For 12 crystals of four elements we calculated the volume per atom and Debye temperature with MACE-MPA-0 in MACE, and the results are in the table below.

```
crystal      structure  volume per atom (Å³)  elastic Debye temperature (K)
VW2Si5Ge            Cm                  13.5                            586
TiMn2SnO6           R3                  11.9                            515
La4AlGa3O12        R-3                  11.9                            512
Sc2TaNbO8           P1                  12.1                            509
Ba4Zr3SnO12     P4/mmm                  15.3                            492
Ba3Hf2TiO9       P-3m1                  14.3                            490
MnFe4Ni3Pt2         Pm                  12.8                            389
MnCo3Pd2Pt2       Pmmm                  13.7                            351
AlGa2SbP2         P3m1                  23.7                            325
LiPb2IO6         Fm-3m                  13.3                            237
CuAgAsS3            Cc                  20.9                            222
CdPb3Te2Se2         Cm                  31.1                            152
```

There is a rough trend that the volume per atom is smaller where the Debye temperature is higher. Ba4Zr3SnO12 and LiPb2IO6 do not follow this. The Debye temperature of Ba4Zr3SnO12 is higher (492 K versus 237 K), but its volume per atom of 15.3 Å³ is larger than the 13.3 Å³ of LiPb2IO6.